**Poisson's ratio and minimum optical phonon frequency of crystals that contain silicon**

We have now calculated the Poisson's ratio and minimum optical phonon frequency for 12 crystals that contain silicon, using PBE in CP2K, and the results are collected in the table.

\begin{tabular}{lrr}
\hline
crystal & Poisson's ratio & min. optical phonon at Γ (cm⁻¹) \\
\hline
NiPdSi4 (R-3m) & 0.42 & 72 \\
Ta2SiGe (Pmm2) & 0.36 & 122 \\
CoRuSi2 (P4/mmm) & 0.35 & 124 \\
NiSi2 (fluorite) & 0.35 & 301 \\
LaYSi2O7 (C2) & 0.34 & 64 \\
HfSiO4 (Cmmm) & 0.27 & 149 \\
ZnSiO3 (Pnma) & 0.26 & 148 \\
SiSn (Imm2) & 0.25 & 69 \\
SiGe9 (Imm2) & 0.20 & 66 \\
Si3Ge5 (P-43m) & 0.19 & 88 \\
GeSiC2 (P-4m2) & 0.16 & 286 \\
SiO2 (P3\_121) & 0.13 & 121 \\
\hline
\end{tabular}

The Poisson's ratio and the minimum optical phonon frequency don't seem to be connected in any clear way here. The Poisson's ratio ranges from 0.13 for SiO2 up to 0.42 for NiPdSi4.